Band gaps of crystals that contain lanthanum

For 8 crystals that contain lanthanum, the following table gives the band gaps as calculated with HSE06 in VASP 6.6.1. Before these calculations, all structures were relaxed with PBE. Keep in mind that the mean atomic mass column is taken from the formula, not from the calculations.

```
crystal    structure  band gap (eV)  mean atomic mass (u)
La3ScO6          R-3            5.6                  55.8
LaScO3      P6_3/mmc            4.9                  46.4
La2MgTiO6        R-3            4.9                  44.6
KLaTi2O6        Amm2            3.6                  37.0
LaTaO4         P-4m2            3.5                  64.0
LaTaPb2O6       C2/m            3.0                  83.0
La2PN         P4/mmm            0.2                  80.7
LaAuO2         P-6m2            0.0                  92.0
```

The band gap ranges from 0.0 eV for LaAuO2 up to 5.6 eV for La3ScO6. If you sort the crystals by mean atomic mass, the band gap generally falls as you go, if not at every single step. Not every crystal fits, though. La3ScO6 has a higher mean atomic mass than KLaTi2O6 (55.8 u against 37.0 u), yet a larger band gap (5.6 eV against 3.6 eV).